We have now calculated the maximum atomic spin moments for 8 crystals of four elements, using PBE in GPAW 26.7.0, and the results are collected in the table. All geometries come from an earlier relaxation with PBEsol. Unlike the other columns, the mean atomic mass comes straight from the formula rather than from the calculations.

```
crystal     structure  mean atomic mass (u)  max. spin moment of an atom (μB)
VAl2Fe4W       P4/mmm                    64                               0.2
CeIn3Cd2Rh      P-4m2                   116                               0.5
La2InRuO6        I4/m                    59                               0.7
CaCoNiBi2       I-4m2                   115                               0.8
Mn6GeSnC2      P4/mmm                    54                               1.1
HfTi2MoO8        Cmm2                    42                               1.3
MnFe3Co4P4         Pm                    49                               2.5
Sr2TiMnO6      P4/mmm                    37                               2.6
```

At the top end of the maximum atomic spin moment column is Sr2TiMnO6 (2.6 μB), and at the bottom end is VAl2Fe4W (0.2 μB). Where the maximum atomic spin moment is larger, the mean atomic mass is usually lower. Compare CeIn3Cd2Rh with VAl2Fe4W. The maximum atomic spin moment is larger for CeIn3Cd2Rh (0.5 μB against 0.2 μB), but the mean atomic mass of CeIn3Cd2Rh is higher (116 u against 64 u). Splitting the table, we find a mean maximum atomic spin moment of 2.1 μB for the 3 crystals that contain manganese and 0.7 μB for the others.